Computed densities of states near the Fermi level across crystals of space group P-4m2 that contain lead

Calculations with SCAN in VASP provided the densities of states near the Fermi level of 8 crystals of space group P-4m2 that contain lead, which are summarized in the table below. The geometries were taken from an earlier relaxation with PBE. Only the mean atomic mass is not a calculated quantity here. It is fixed by the formula.

| crystal | DOS within 0.2 eV of the Fermi level (states/eV per atom) | mean atomic mass (u) |
|---|---|---|
| Pb3C | 0.517 | 158.4 |
| Zn2PbP2 | 0.453 | 80.0 |
| Hg2PbP2 | 0.432 | 134.1 |
| Cd2PbP2 | 0.380 | 98.8 |
| Mg2PbP2 | 0.340 | 63.6 |
| GePb3 | 0.289 | 173.6 |
| SnPb3 | 0.232 | 185.1 |
| SiGe2Pb | 0.090 | 95.1 |

The density of states near the Fermi level does not follow the mean atomic mass in any evident way for this set of crystals. Along the series Zn2PbP2 0.453 states/eV per atom, Cd2PbP2 0.380 states/eV per atom, Hg2PbP2 0.432 states/eV per atom, the steps down the group do not all shift the density of states near the Fermi level the same way.